The numbers below are calculated, not measured. They give minimum direct gaps for 8 crystals of three elements, from HSE06 runs in VASP 6.6.1. The structures were relaxed with r2SCAN before these calculations. The mean atomic mass follows from the formula alone. The calculations don't give it.

```json
[
  {"crystal": "Sn3PbO8", "structure": "Immm", "minimum direct gap (eV)": 1.9, "mean atomic mass (u)": 58},
  {"crystal": "LuAlO3", "structure": "R-3c", "minimum direct gap (eV)": 5.2, "mean atomic mass (u)": 50},
  {"crystal": "ScInN2", "structure": "Pmmn", "minimum direct gap (eV)": 3.2, "mean atomic mass (u)": 47},
  {"crystal": "Lu2H2C", "structure": "I-4m2", "minimum direct gap (eV)": 2.1, "mean atomic mass (u)": 73},
  {"crystal": "Ba3In2O6", "structure": "I4/mmm", "minimum direct gap (eV)": 2.8, "mean atomic mass (u)": 67},
  {"crystal": "Al4GaN5", "structure": "I-4", "minimum direct gap (eV)": 5.0, "mean atomic mass (u)": 25},
  {"crystal": "HfRhP", "structure": "half-Heusler", "minimum direct gap (eV)": 1.6, "mean atomic mass (u)": 104},
  {"crystal": "Zn3Te2Se", "structure": "Imm2", "minimum direct gap (eV)": 2.1, "mean atomic mass (u)": 88}
]
```

There is a rough inverse trend. A larger minimum direct gap mostly comes with a lower mean atomic mass. It doesn't hold for every pair. Lu2H2C has a minimum direct gap of 2.1 eV and Sn3PbO8 one of 1.9 eV. Still, the mean atomic mass of Lu2H2C (73 u) is higher than that of Sn3PbO8 (58 u). The minimum direct gap ranges from 1.6 eV for HfRhP to 5.2 eV for LuAlO3.